**On the density of states near the Fermi level and substitution energy of cadmium-doped crystals that contain oxygen**

For 10 cadmium-doped crystals that contain oxygen, the density of states near the Fermi level and substitution energy were calculated with PBEsol in the unnamed plane-wave code, and the results are collected in the following table.

| crystal | crystal structure | defect | DOS within 0.4 eV of the Fermi level (states/eV per atom) | substitution energy (eV) |
|---|---|---|---|---|
| Sc6In2O | Fm-3m | Cd-doped, cell of 36 atoms | 0.994 | 0.540 |
| Ti2O3 | R-3c | Cd-doped, cell of 40 atoms | 0.529 | 4.215 |
| Ca3InO | Pm-3m | Cd-doped, cell of 35 atoms | 0.465 | 1.063 |
| LaCu7O12 | Im-3 | Cd-doped, cell of 40 atoms | 0.457 | 0.143 |
| VO2 | P4_2/mnm | Cd-doped, cell of 24 atoms | 0.449 | 4.319 |
| Ti4O5 | I4/m | Cd-doped, cell of 36 atoms | 0.406 | 4.663 |
| ScMnAsO | P4/nmm | Cd-doped, cell of 32 atoms | 0.396 | 4.905 |
| LuCu2O4 | I4_1/a | Cd-doped, cell of 28 atoms | 0.344 | -0.113 |
| MnCuO2 | C2/m | Cd-doped, cell of 36 atoms | 0.290 | 1.244 |
| MnInO3 | P6_3/mmc | Cd-doped, cell of 30 atoms | 0.125 | 1.304 |

At one end of the range lies Cd-doped Sc6In2O, with a density of states near the Fermi level of 0.994 states/eV per atom, and at the other end lies Cd-doped MnInO3, with a density of states near the Fermi level of 0.125 states/eV per atom. For these crystals, knowledge of the substitution energy gives no clear indication of the density of states near the Fermi level. When the 3 crystals that contain manganese are taken separately, their densities of states near the Fermi level average 0.270 states/eV per atom. The other crystals average 0.521 states/eV per atom. The defects are neutral, and their energies refer to atoms exchanged with the pure elements.